**Crystals that contain tantalum: density of states near the Fermi level and formation energy**

For 10 crystals that contain tantalum, I give the density of states near the Fermi level and formation energy below. These are calculated values, obtained with PW91 as implemented in SIESTA 5.4.2. The mean atomic mass needs no calculation. It is fixed by the formula.

| crystal | structure | DOS within 0.2 eV of the Fermi level (states/eV per atom) | mean atomic mass (u) | formation energy (eV/atom) |
|---|---|---|---|---|
| Ta2Br | C2/m | 0.8 | 147.3 | 0.128 |
| TaMo3 | Pm-3n | 0.9 | 117.2 | 0.078 |
| Ta7W | P2/m | 1.2 | 181.3 | −0.011 |
| Ta2Cl | C2/m | 0.7 | 132.4 | −0.091 |
| TiTaAl4 | Amm2 | 0.6 | 56.1 | −0.304 |
| HfTa2C3 | Immm | 0.3 | 96.1 | −0.849 |
| Ta2F | Fmmm | 0.7 | 127.0 | −0.865 |
| HfTaC2 | R-3m | 0.3 | 95.9 | −0.924 |
| HfTa2NbN4 | P2/m | 0.4 | 86.2 | −1.356 |
| TaNbN2 | Imm2 | 0.1 | 75.5 | −1.377 |

Crystals with a higher density of states near the Fermi level mostly have a higher formation energy as well, though not in every case. Ta7W and Ta2Br do not fit the tendency. With 1.2 states/eV per atom against 0.8 states/eV per atom, Ta7W has the higher density of states near the Fermi level, while its formation energy of −0.011 eV/atom is lower than the 0.128 eV/atom of Ta2Br. For the 3 entries that contain hafnium, the mean density of states near the Fermi level comes to 0.3 states/eV per atom. For the others it is 0.7 states/eV per atom. The highest density of states near the Fermi level in the table belongs to Ta7W, at 1.2 states/eV per atom, and the lowest to TaNbN2, at 0.1 states/eV per atom.